In the table below are the density of states near the Fermi level and work function of 12 films that contain tungsten. These values were not taken from elsewhere but calculated by us with AM05 in SIESTA. The geometries entering these calculations come from an earlier relaxation with PBEsol.

```json
[
  {"crystal": "CoNiW2(110)", "crystal structure": "Pmmm", "film": "4.3 Å", "DOS within 0.2 eV of the Fermi level (states/eV per atom)": 1.23, "work function (eV)": 4.5},
  {"crystal": "TiCuRuW(110)", "crystal structure": "P4mm", "film": "8.8 Å", "DOS within 0.2 eV of the Fermi level (states/eV per atom)": 0.86, "work function (eV)": 4.3},
  {"crystal": "NbW2Mo2(010)", "crystal structure": "Fmm2", "film": "9.0 Å", "DOS within 0.2 eV of the Fermi level (states/eV per atom)": 0.82, "work function (eV)": 4.3},
  {"crystal": "Nb2W3(110)", "crystal structure": "C2/m", "film": "12.8 Å", "DOS within 0.2 eV of the Fermi level (states/eV per atom)": 0.66, "work function (eV)": 3.8},
  {"crystal": "W2C(001)", "crystal structure": "Pbcn", "film": "10.4 Å", "DOS within 0.2 eV of the Fermi level (states/eV per atom)": 0.63, "work function (eV)": 3.4},
  {"crystal": "WMoSi4(110)", "crystal structure": "C2/m", "film": "5.9 Å", "DOS within 0.2 eV of the Fermi level (states/eV per atom)": 0.61, "work function (eV)": 4.8},
  {"crystal": "WSi2(001)", "crystal structure": "I4/mmm", "film": "7.8 Å", "DOS within 0.2 eV of the Fermi level (states/eV per atom)": 0.60, "work function (eV)": 4.4},
  {"crystal": "Ta2WMo2(100)", "crystal structure": "C2/m", "film": "19.4 Å", "DOS within 0.2 eV of the Fermi level (states/eV per atom)": 0.58, "work function (eV)": 3.6},
  {"crystal": "WMo2Si6(001)", "crystal structure": "–", "film": "10 Å, Mo at the surface", "DOS within 0.2 eV of the Fermi level (states/eV per atom)": 0.50, "work function (eV)": 4.6},
  {"crystal": "ZrWC2(11-20)", "crystal structure": "P-6m2", "film": "7.6 Å", "DOS within 0.2 eV of the Fermi level (states/eV per atom)": 0.49, "work function (eV)": 3.0},
  {"crystal": "TaWMoSi6(001)", "crystal structure": "–", "film": "10 Å, Ta at the surface", "DOS within 0.2 eV of the Fermi level (states/eV per atom)": 0.44, "work function (eV)": 4.6},
  {"crystal": "AlWN2(11-20)", "crystal structure": "P3m1", "film": "8.9 Å", "DOS within 0.2 eV of the Fermi level (states/eV per atom)": 0.28, "work function (eV)": 3.5}
]
```

The density of states near the Fermi level ranges from 0.28 states/eV per atom for AlWN2(11-20) up to 1.23 states/eV per atom for CoNiW2(110). No consistent trend links the density of states near the Fermi level to the work function across these crystals.